Computed density of states near the Fermi level and change in volume per atom of phosphorus-doped crystals

For 14 phosphorus-doped crystals, the density of states near the Fermi level and change in volume per atom listed in the table are results of calculations carried out with the unnamed plane-wave code at the HSE06 level.

| crystal | crystal structure | defect | DOS within 0.4 eV of the Fermi level (states/eV per atom) | change in volume (%) |
|---|---|---|---|---|
| YC2 | I4/mmm | P-doped, cell of 24 atoms | 0.209 | 3.156 |
| Zr5Te4 | I4/m | P-doped, cell of 27 atoms | 0.552 | -0.918 |
| IrO2 | P4_2/mnm | P-doped, cell of 24 atoms | 0.265 | -3.343 |
| Ti5Se4 | I4/m | P-doped, cell of 27 atoms | 0.556 | -0.212 |
| Ti2AlN | P6_3/mmc | P-doped, cell of 32 atoms | 0.330 | 3.639 |
| Sc3InN | Pm-3m | P-doped, cell of 40 atoms | 0.398 | 3.689 |
| Sc2C | CdI2 type | P-doped, cell of 27 atoms | 0.589 | 3.077 |
| GaTe | rock salt | P-doped, cell of 32 atoms | 0.335 | -2.090 |
| Y4HfN5 | I4/m | P-doped, cell of 30 atoms | 0.124 | 3.643 |
| ZrB2 | P6/mmm | P-doped, cell of 24 atoms | 0.170 | 2.623 |
| Ir3S8 | R-3 | P-doped, cell of 33 atoms | 0.010 | -0.346 |
| Cu2GeS3 | Imm2 | P-doped, cell of 30 atoms | 0.104 | 0.086 |
| TiS | NiAs type | P-doped, cell of 36 atoms | 0.365 | 0.289 |
| Nb4N5 | I4/m | P-doped, cell of 36 atoms | 0.176 | 2.344 |

Across the table, the change in volume per atom and the density of states near the Fermi level appear largely unrelated.